**Computed density of states near the Fermi level, surface energy and work function for a set of films with (001) faces that contain palladium**

This table contains 13 films with (001) faces that contain palladium. For each, the density of states near the Fermi level, surface energy and work function were calculated with r2SCAN in VASP.

```
crystal        crystal structure    film  DOS within 0.2 eV of the Fermi level (states/eV per atom)  surface energy (J/m²)  work function (eV)
Ni4Pd(001)                  C2/m  10.6 Å                                                      1.140                  2.562               4.427
V4Pd5(001)                I4/mmm   5.5 Å                                                      1.124                  2.004               4.421
AlPd8(001)                I4/mmm   3.9 Å                                                      1.245                  1.754               4.946
Pd(001)                    Fd-3m   6.6 Å                                                      1.501                  1.615               4.887
ThPd(001)                   Pnma  11.6 Å                                                      0.997                  1.453               2.991
Pd4Se(001)               P-42_1c  11.3 Å                                                      0.591                  1.268               4.719
Pd4S(001)                P-42_1c   5.5 Å                                                      0.795                  1.125               5.176
PdSn(001)                   Pnma  12.6 Å                                                      0.445                  1.076               4.295
PdPtAs4(001)              P2_1/c   9.0 Å                                                      0.429                  1.053               5.130
NiPdSiGe(001)               P2_1  11.1 Å                                                      0.445                  0.994               4.550
PdAs2(001)                  Pa-3   9.0 Å                                                      0.473                  0.881               5.087
PdF2(001)                 rutile   5.2 Å                                                      0.699                  0.640               5.456
PdSe2(001)                  Pa-3  12.5 Å                                                      0.394                  0.269               5.006
```

In the table, the surface energy of Ni4Pd(001) (2.562 J/m²) is the highest, and that of PdSe2(001) (0.269 J/m²) the lowest. As a tendency, the crystals with the higher densities of states near the Fermi level also have the higher surface energies. PdF2(001) and PdSn(001) depart from this tendency. The density of states near the Fermi level of PdF2(001) is higher (0.699 states/eV per atom against 0.445 states/eV per atom), but its surface energy is lower (0.640 J/m² against 1.076 J/m²). A further exception concerns Pd(001) and Ni4Pd(001): Pd(001) has the higher density of states near the Fermi level (1.501 states/eV per atom against 1.140 states/eV per atom), yet its surface energy is lower (1.615 J/m² against 2.562 J/m²).